Below are calculated mean nearest-neighbour distance, density and extinction coefficient at 193 nm for 10 crystals of four elements. The calculations used r2SCAN+D3(BJ) and ran in VASP 6.6.1.

| crystal | mean nearest-neighbour distance (Å) | density (g/cm³) | extinction coefficient at 193 nm |
|---|---|---|---|
| Mg4ZnHgAs4 (P3m1) | 2.6530 | 5.40 | 2.58 |
| TiSn3Se7S (Pm) | 2.6202 | 5.49 | 2.30 |
| Ga3SbTe4Se2 (Pm) | 2.6107 | 5.88 | 2.01 |
| SiSbTe2S (P1) | 2.4248 | 4.90 | 1.95 |
| Si2Sb2Te3S3 (P1) | 2.3752 | 4.58 | 1.88 |
| Si2Sb2TeS5 (P1) | 2.2796 | 3.91 | 1.68 |
| Sc3SbTe4Se2 (Pm) | 2.7921 | 5.40 | 1.44 |
| SbAs3Te4Se2 (Pm) | 2.8056 | 6.11 | 1.32 |
| ZnCdC2N4 (R-3m) | 1.4885 | 4.53 | 1.15 |
| Bi3SbTe4Se2 (Pm) | 3.0114 | 7.24 | 1.08 |

The extinction coefficient at 193 nm ranges from 1.08 for Bi3SbTe4Se2 up to 2.58 for Mg4ZnHgAs4. There is no obvious pattern between the mean nearest-neighbour distance and the extinction coefficient at 193 nm in these data.